# Defect formation energy and outward shift of the neighbours of point defects in crystals that contain palladium

I calculated the defect formation energy and outward shift of the neighbours of 6 point defects in crystals that contain palladium with r2SCAN+D3(BJ) in the unnamed code, and the table below lists the results.

```
crystal,crystal structure,defect,defect formation energy (eV),mean outward shift of neighbours (Å)
PdPt5Se12,C2/m,"Pt vacancy (site 2 of 3), cell of 35 atoms",3.18,-0.13
Hf2Pd,antifluorite,"Pd vacancy, cell of 23 atoms",2.94,-0.11
Ta2PdSe3S3,Cm,"S vacancy (site 3 of 3), cell of 26 atoms",2.75,-0.01
NbCuPd6,P4/mmm,"Cu-on-Nb antisite, cell of 32 atoms",2.11,0.00
LiPd2Ge,Heusler,"Li-on-Pd antisite, cell of 32 atoms",0.09,0.00
PdF5,C2/c,"F vacancy (site 2 of 3), cell of 35 atoms",-0.07,0.07
```

The Pt vacancy in PdPt5Se12 has the highest defect formation energy in the table, 3.18 eV, and the F vacancy in PdF5 the lowest, -0.07 eV. On the whole, the defect formation energy is lower where the outward shift of the neighbours is larger. The defects are neutral, and their energies are for atoms exchanged with the pure elements.